## Density of states near the Fermi level and net spin moment per atom of films that contain iron

For 9 films that contain iron, the density of states near the Fermi level and net spin moment per atom were calculated with RPBE. The calculations were run in SIESTA, and the results are collected in the table below. The structures were not relaxed at the level used here. They were relaxed beforehand with PBE.

| crystal | crystal structure | film | DOS within 0.2 eV of the Fermi level (states/eV per atom) | net moment per atom (μB) |
|---|---|---|---|---|
| FeCo(010) | Cmmm | 16.1 Å | 0.83 | 2.2 |
| MnFeCo5(100) | – | 8 Å, Mn at the surface | 1.10 | 2.2 |
| Fe3Co2Ni(010) | Cmmm | 5.8 Å | 1.00 | 2.1 |
| Fe2Co5(100) | – | 8 Å, Fe at the surface | 1.19 | 2.0 |
| Fe2CoNi(110) | Pmmm | 8.2 Å | 1.16 | 2.0 |
| Fe4Ni3(110) | C2/m | 3.9 Å | 1.05 | 1.9 |
| FeCo5Ru(100) | – | 8 Å, Ru at the surface | 1.26 | 1.8 |
| FeCoNi(100) | Imm2 | 4.9 Å | 1.20 | 1.8 |
| FeNi(010) | P4/mmm | 7.2 Å | 1.23 | 1.8 |

Where the density of states near the Fermi level is higher, the net spin moment per atom is mostly smaller. The tendency does not hold for MnFeCo5(100) and Fe3Co2Ni(010). Of the two, MnFeCo5(100) has the higher density of states near the Fermi level, at 1.10 states/eV per atom compared with 1.00 states/eV per atom. Its net spin moment per atom, however, is larger: 2.2 μB compared with 2.1 μB.